Crystals of three elements, with calculated bulk modulus, minimum optical phonon frequency and density

Listed below are 13 crystals of three elements together with their bulk modulus, minimum optical phonon frequency and density. The values come from PBEsol calculations performed in the unnamed code.

| crystal | bulk modulus (GPa) | min. optical phonon at Γ (cm⁻¹) | density (g/cm³) |
|---|---|---|---|
| SnC2O6 (C2) | 99 | 84 | 4.470 |
| ZrHfS4 (P2_1/m) | 83 | 55 | 5.654 |
| InCu6Sn (P-6m2) | 129 | 84 | 9.297 |
| WMo5N6 (C2/m) | 387 | 120 | 10.549 |
| ThFe2Si2 (I4/mmm) | 168 | 134 | 8.723 |
| GaInSe3 (P6_3/mmc) | 63 | -119 | 5.696 |
| MoGeC2 (R3m) | 198 | 96 | 6.481 |
| W3Mo2N5 (P-6m2) | 386 | 50 | 13.487 |
| HfTiB2 (Pmn2_1) | 209 | 144 | 8.896 |
| Ta2CS (R-3m) | 226 | 156 | 12.511 |
| Ti2VPt (Heusler) | 184 | 195 | 9.693 |
| Ba2HfSe4 (I4/mmm) | 53 | -34 | 6.053 |
| Ta2BP (R-3m) | 222 | 132 | 12.095 |

The densities and bulk moduli broadly follow each other: where the density is higher, the bulk modulus is mostly higher too. InCu6Sn and MoGeC2 run counter to this tendency. InCu6Sn has the higher density of the two, 9.297 g/cm³ against 6.481 g/cm³, but a lower bulk modulus, 129 GPa against 198 GPa.

Where the table shows a negative phonon frequency, the frequency is in fact imaginary, which signals that the structure is not stable in this form.